## Calculated formation energy and volume per atom of crystals that contain aluminium

UPET calculations with PET-OMat-S give the formation energy and volume per atom listed here for 10 crystals that contain aluminium. The mean atomic mass is not a calculated result. It follows from the formula.

```
crystal      structure  formation energy (eV/atom)  mean atomic mass (u)  volume per atom (Å³)
Al7Si           P4/mmm                      0.0428                  27.1                16.154
AlIn3P2N2         P3m1                     -0.0199                  57.7                19.450
BaZrAl8           C2/m                     -0.1407                  44.4                20.965
Cr4AlGaC2        P-6m2                     -0.1933                  41.1                11.143
Al2GaIn2As5         C2                     -0.3454                  72.8                25.802
Al3InPd2          Fmm2                     -0.4620                  68.1                17.592
Al2CoNi           P2_1                     -0.5222                  42.9                12.188
Al3Ni2Pt          Cmmm                     -0.7393                  65.6                13.016
Al2GaBN4          P3m1                     -0.9154                  23.8                 9.806
YSc6AlN8          C2/m                     -1.7824                  31.1                11.628
```

- The largest volume per atom belongs to Al2GaIn2As5 (25.802 Å³), the smallest to Al2GaBN4 (9.806 Å³).
- Crystals with a higher mean atomic mass mostly have a larger volume per atom as well.
- An exception: Cr4AlGaC2 has a higher mean atomic mass than Al7Si (41.1 u against 27.1 u), while its volume per atom is smaller (11.143 Å³ against 16.154 Å³).
- A further exception: Al3InPd2 has a higher mean atomic mass than BaZrAl8, 68.1 u against 44.4 u, but its volume per atom is smaller, 17.592 Å³ against 20.965 Å³.

Some of these crystals exist only on paper. Calculations like these do not tell whether all of them can be made.